### Computed minimum direct gaps for crystals that contain antimony

The following table holds minimum direct gaps of 8 crystals that contain antimony, as computed with MS2 in GPAW. The structures come from an earlier relaxation with PBE+D3(BJ), a different method from the one used here. The mean atomic mass follows from the formula of each crystal and is no output of the calculations.

```
crystal        structure  mean atomic mass (u)  minimum direct gap (eV)
SbBr3                R-3                  90.4                    2.465
SbI3                 R-3                 125.6                    2.134
InSbTe2S             R3m                 104.8                    1.032
Sb2Se3              Pnma                  96.1                    0.929
InSbSe3              R3m                  94.7                    0.514
SbCl3                R-3                  57.0                    3.615
ScBi2SbTe4Se2         Pm                 125.3                    0.766
BiSbS3               R3m                  85.4                    0.479
```

SbCl3 has the largest minimum direct gap in the table, at 3.615 eV, and BiSbS3 the smallest, at 0.479 eV. The minimum direct gap and the mean atomic mass vary here without any clear connection.

Mean minimum direct gap: 0.736 eV for the 3 crystals that contain selenium, 1.945 eV for all others. Replacing one element by the next heavier member of its group lowers the minimum direct gap each time: SbCl3 3.615 eV, SbBr3 2.465 eV, SbI3 2.134 eV.